The table below lists the mean nearest-neighbour distance, shear modulus and formation energy of 13 crystals of 5 elements, all calculated with PET-OMAD-S in UPET 0.3.1.

| crystal | mean nearest-neighbour distance (Å) | shear modulus (GPa) | formation energy (eV/atom) |
|---|---|---|---|
| CsRbZrI3Br3 (C2) | 2.92 | 4.58 | -1.5855 |
| MgSnPb4Se4S2 (P2/m) | 2.88 | 25.86 | -0.6271 |
| Cd2Hg2Te2SeS (Pmm2) | 2.65 | 12.49 | -0.3010 |
| AgAuHgSiTe4 (I-4) | 2.63 | 14.14 | -0.0210 |
| Mg2Zn3CdSe5S (P3m1) | 2.48 | 18.13 | -0.8262 |
| LiZnPTe3Se (P1) | 2.42 | 9.43 | -0.2616 |
| Al5GaIn2As6N2 (Cm) | 2.21 | 39.09 | -0.3577 |
| Sc3AlGaIn3N8 (Cm) | 2.19 | 109.28 | -0.8514 |
| ZrHfTi2Nb2N6 (P3m1) | 2.17 | 138.36 | -1.6863 |
| YSc3Al3In2N9 (P31m) | 2.15 | 124.97 | -1.2332 |
| Sc4Al2GaInN8 (P2/m) | 2.14 | 139.54 | -1.2721 |
| AlB2SbAsP (Cm) | 2.13 | 57.16 | 0.0640 |
| YSc4Al4InN10 (P-1) | 2.11 | 135.38 | -1.4376 |

The shear modulus ranges from 4.58 GPa for CsRbZrI3Br3 up to 139.54 GPa for Sc4Al2GaInN8. In most rows, the mean nearest-neighbour distance is smaller when the shear modulus is higher. This is a tendency rather than a strict rule. A departure from this is found for MgSnPb4Se4S2 and LiZnPTe3Se. Although the shear modulus of MgSnPb4Se4S2 is higher (25.86 GPa versus 9.43 GPa), its mean nearest-neighbour distance is larger (2.88 Å versus 2.42 Å).